The entries of the following table give the elastic constant C12 and effective electron mass of 14 crystals that contain copper, as computed with PBE in the unnamed plane-wave code.

```
crystal    structure  C12 (GPa)  electron mass (mₑ)
NaCuCl2         P3m1      23.42               0.335
AlCuSiSe4        I-4      27.48               0.189
CuInS2      P6_3/mmc      32.15               0.203
LiIn2CuS4        I-4      40.26               0.153
AlCuSe2        I-42d      50.48               0.111
ZrZnCu2S4        I-4      61.75               0.642
LuInCu2O4      P-3m1      64.42               0.472
LaHf2CuO6     P4/mmm      65.52               0.419
ScGaCu2O4      P-3m1      74.16               0.466
AlGaCu2O4      P-3m1      77.73               0.526
GaInCu2O4      P-3m1      78.71               0.454
GaInCu2O4      P-6m2      79.36               0.474
Cu4SO          P-43m      81.64               0.589
Hf2AlCuO6         R3     173.50               0.500
```

In these crystals, a higher elastic constant C12 generally goes along with a larger effective electron mass. A counterexample is provided by GaInCu2O4 (P-3m1), whose elastic constant C12 of 78.71 GPa is higher than the 61.75 GPa of ZrZnCu2S4, while its effective electron mass of 0.454 mₑ is smaller than that of ZrZnCu2S4, which is 0.642 mₑ. Of the crystals listed, Hf2AlCuO6 has the highest elastic constant C12 (173.50 GPa), while the lowest elastic constant C12 belongs to NaCuCl2 (23.42 GPa). Separating the table into the 8 crystals that contain oxygen and the rest gives mean values of the elastic constant C12 of 86.88 GPa and 39.26 GPa respectively.